### Surface energy, net spin moment per atom and work function for a set of films with (11-20) faces

Calculations with PBEsol in VASP give the surface energy, net spin moment per atom and work function of the 11 films with (11-20) faces listed here.

```
crystal           crystal structure   film  surface energy (J/m²)  net moment per atom (μB)  work function (eV)
FeCo(11-20)                    R-3m  3.7 Å                    2.7                     2.219               4.305
FeCoNi(11-20)                  P3m1  6.1 Å                    2.7                     1.695               4.431
Co6Cu(11-20)                   R-3m  4.9 Å                    2.7                     1.458               4.494
Fe2AsI(11-20)                 P-6m2  5.6 Å                    0.6                     1.330               4.981
CoPd(11-20)                    R-3m  6.6 Å                    2.1                     1.109               4.599
Co2Ni2Pt(11-20)                 R3m  7.7 Å                    2.4                     1.055               4.781
CrCuSe2(11-20)                  R3m  5.5 Å                    0.6                     0.750               4.958
CrCuS2(11-20)                   R3m  5.2 Å                    0.8                     0.750               4.979
CoCuPt(11-20)                  P3m1  6.6 Å                    2.2                     0.729               4.842
Fe2Ni2AsP(11-20)               R-3m  3.7 Å                    1.5                     0.687               4.635
Co3Ge2(11-20)                 P-6m2  7.8 Å                    1.7                     0.436               4.895
```

Among these crystals, the work function is largest for Fe2AsI(11-20) and smallest for FeCo(11-20), at 4.981 eV and 4.305 eV respectively. The work function and the surface energy broadly move in opposite directions: where the work function is larger, the surface energy is mostly lower. Co2Ni2Pt(11-20) and CoPd(11-20) go against this tendency. The work function of Co2Ni2Pt(11-20) is larger (4.781 eV against 4.599 eV), while its surface energy is higher: 2.4 J/m² against 2.1 J/m². CoCuPt(11-20) and Fe2Ni2AsP(11-20) also go against the trend. CoCuPt(11-20) has the larger work function of the two, 4.842 eV against 4.635 eV, and still its surface energy is higher, with 2.2 J/m² for CoCuPt(11-20) and 1.5 J/m² for Fe2Ni2AsP(11-20). Of the crystals listed, 7 contain cobalt. Their mean work function is 4.621 eV, while that of the others is 4.888 eV.